Calculations with LDA in Quantum ESPRESSO 7.5 gave the minimum direct gap and shear modulus listed here for 10 crystals of two elements.

| crystal | minimum direct gap (eV) | shear modulus (GPa) |
|---|---|---|
| K2O (antifluorite) | 2.75 | 16 |
| KF (rock salt) | 6.40 | 21 |
| K2Se (antifluorite) | 2.33 | 9 |
| Na2O (antifluorite) | 2.17 | 36 |
| AgCl (rock salt) | 3.15 | 9 |
| WO3 (P6/mmm) | 1.36 | 119 |
| Rb2Te (antifluorite) | 2.13 | 6 |
| CdTe (wurtzite) | 0.62 | 15 |
| WO3 (ReO3 type) | 1.61 | 135 |
| CaTe (rock salt) | 2.34 | 28 |

The minimum direct gap and the shear modulus did not appear to be related in any clear way here. Averaged over the 3 crystals that contain potassium, the minimum direct gap was 3.83 eV, compared with 1.91 eV for the others.